## Films that contain phosphorus: band gap, mean nearest-neighbour distance and surface energy

The table below lists the band gap, mean nearest-neighbour distance and surface energy of 10 films that contain phosphorus, all calculated with PBEsol in Quantum ESPRESSO.

| crystal | crystal structure | film | band gap (eV) | mean nearest-neighbour distance (Å) | surface energy (J/m²) |
|---|---|---|---|---|---|
| ZrP2(010) | Pnma | 5.2 Å | 0.00 | 2.338 | 1.46 |
| Co2PBr(11-20) | P-6m2 | 6.4 Å | 0.00 | 2.194 | 0.78 |
| ZrCu2P2(0001) | P-3m1 | 18.2 Å | 0.00 | 2.328 | 0.80 |
| NiMoP2(11-20) | P6_3/mmc | 8.3 Å | 0.00 | 2.259 | 2.23 |
| SrCo2P2(101) | I4/mmm | 3.5 Å | 0.00 | 2.303 | 1.40 |
| CoP(100) | Pnma | 10.0 Å | 0.00 | 2.173 | 2.33 |
| AlP(110) | zinc blende | 15.5 Å | 1.11 | 2.348 | 1.00 |
| GaIn2AsP2(11-20) | P3m1 | 8.2 Å | 1.16 | 2.455 | 0.59 |
| AlBPN(11-20) | P3m1 | 4.7 Å | 1.39 | 1.682 | 1.52 |
| Al6SbAs3P2(10-10) | P31m | 12.0 Å | 1.49 | 2.398 | 0.78 |

Where the mean nearest-neighbour distance is larger, the surface energy is mostly lower. ZrP2(010) and Co2PBr(11-20) go against this tendency. ZrP2(010) has the larger mean nearest-neighbour distance (2.338 Å against 2.194 Å), yet its surface energy is higher than that of Co2PBr(11-20): 1.46 J/m² compared with 0.78 J/m².